## Crystals of three elements, computed density and volume per atom

The table holds calculated density and volume per atom of 12 crystals of three elements. Method: rigid-ion Morse. Program: LAMMPS. The mean atomic mass follows directly from the formula. It was not calculated.

```
crystal	density (g/cm³)	volume per atom (Å³)	mean atomic mass (u)
MgZnO2 (P-3m1)	5.4	9.287	30.4
Mg3ZnO4 (Pm-3m)	4.5	9.409	25.3
MnNiO2 (P2/m)	6.0	10.045	36.4
SnSiO4 (Pmmm)	5.7	10.170	35.1
TiSn3O8 (Immm)	6.4	11.591	44.3
Mg2Sn3O8 (C2/m)	5.4	12.486	41.0
SrTiO3 (P6_3/mmc)	4.8	12.576	36.7
ZnSiO3 (Amm2)	3.7	12.661	28.3
Ca5ZnO6 (P-3m1)	3.9	12.841	30.1
Ca3Zr2O7 (I4/mmm)	4.0	14.336	34.6
SnSiO4 (Ima2)	2.3	25.147	35.1
ZrSn3O8 (Fmm2)	2.5	31.250	47.9
```

Crystals with a larger volume per atom mostly have a lower density. TiSn3O8 and MgZnO2 break the trend. The volume per atom is larger for TiSn3O8 (11.591 Å³) than for MgZnO2 (9.287 Å³). The density is higher for TiSn3O8 (6.4 g/cm³) than for MgZnO2 (5.4 g/cm³). The atoms of TiSn3O8 take up more room than those of MgZnO2. Yet TiSn3O8 is denser. The reason is mass. The mean atomic mass is 44.3 u for TiSn3O8 and 30.4 u for MgZnO2. Density equals mean atomic mass divided by volume per atom. Mg2Sn3O8 and Mg3ZnO4 form a further exception. Mg2Sn3O8 has the larger volume per atom (12.486 Å³, with 9.409 Å³ for Mg3ZnO4). Its density is nevertheless higher (5.4 g/cm³, with 4.5 g/cm³ for Mg3ZnO4). Density is mean atomic mass divided by volume per atom. For Mg2Sn3O8 the volume per atom is larger than for Mg3ZnO4. But the mean atomic mass is 41.0 u against 25.3 u. The heavier atoms make Mg2Sn3O8 the denser crystal. The density is highest for TiSn3O8 (6.4 g/cm³) and lowest for SnSiO4 (Ima2) (2.3 g/cm³). For Mg2Sn3O8 and ZnSiO3, the volume per atom is close: 12.486 Å³ and 12.661 Å³. The density, however, is 5.4 g/cm³ for Mg2Sn3O8 and 3.7 g/cm³ for ZnSiO3.